I ran PBE calculations in VASP on 13 crystals with the antifluorite structure to get their density and lattice parameter a. The table gives the results. Unlike the other columns, the mean atomic mass needs no calculation, since the formula fixes it.

```
crystal  density (g/cm³)  a (Å)  mean atomic mass (u)
Pb2Te                7.9   7.68                   181
Pb2As                8.4   7.28                   163
Y2Os                 7.9   6.77                   123
Li2Sn                3.2   6.52                    44
Cd2Mo                7.7   6.52                   107
Sc2Ru                4.9   6.36                    64
Ru2W                12.4   5.91                   129
Re2Br               14.6   5.91                   151
Hf2B                12.2   5.86                   123
B2Te                 5.1   5.80                    50
Be2Se                3.5   5.69                    32
V2Si                 4.7   5.69                    43
Be2C                 2.5   4.33                    10
```

The lattice parameter a ranges from 4.33 Å for Be2C to 7.68 Å for Pb2Te. As a rule, a higher mean atomic mass goes with a larger lattice parameter a in this table. Hf2B does not fit this: its mean atomic mass is higher than that of Li2Sn (123 u against 44 u), yet its lattice parameter a is smaller (5.86 Å against 6.52 Å). A further exception appears when I compare Ru2W with Cd2Mo. Ru2W has the higher mean atomic mass of the two, 129 u against 107 u, yet the lattice parameter a of Ru2W is smaller, with 5.91 Å against 6.52 Å for Cd2Mo.